Calculated maximum atomic spin moments of crystals of space group Cmmm

For 14 crystals of space group Cmmm, the maximum atomic spin moments were calculated with HSE06, using VASP 6.6.1. The table collects the results. Before these calculations, all structures were relaxed with a different method, PBEsol. No calculation enters the mean atomic mass, which is fixed by the formula of each crystal.

| crystal | mean atomic mass (u) | max. spin moment of an atom (μB) |
|---|---|---|
| MgMnF4 | 25.87 | 4.7 |
| MgNiF4 | 26.50 | 1.8 |
| MgCoF4 | 26.54 | 2.8 |
| TiVO4 | 27.13 | 0.9 |
| MnCrN2F2 | 28.82 | 3.7 |
| MnNF | 29.31 | 3.8 |
| MnNiF4 | 31.60 | 4.6 |
| FeCuCl4 | 43.53 | 3.7 |
| HfTi2CrN4 | 47.78 | 2.6 |
| Mn2SnS4 | 50.98 | 4.4 |
| NbVSe2O2 | 55.63 | 1.9 |
| TaVSe2O2 | 70.31 | 2.0 |
| TaCrSe4 | 91.47 | 3.1 |
| TaCrTe4 | 123.89 | 3.2 |

Sorting by mean atomic mass leaves the maximum atomic spin moment without a recognisable pattern. Averaged over the 3 crystals that contain vanadium, the maximum atomic spin moment is 1.6 μB. For the remaining crystals it is 3.5 μB.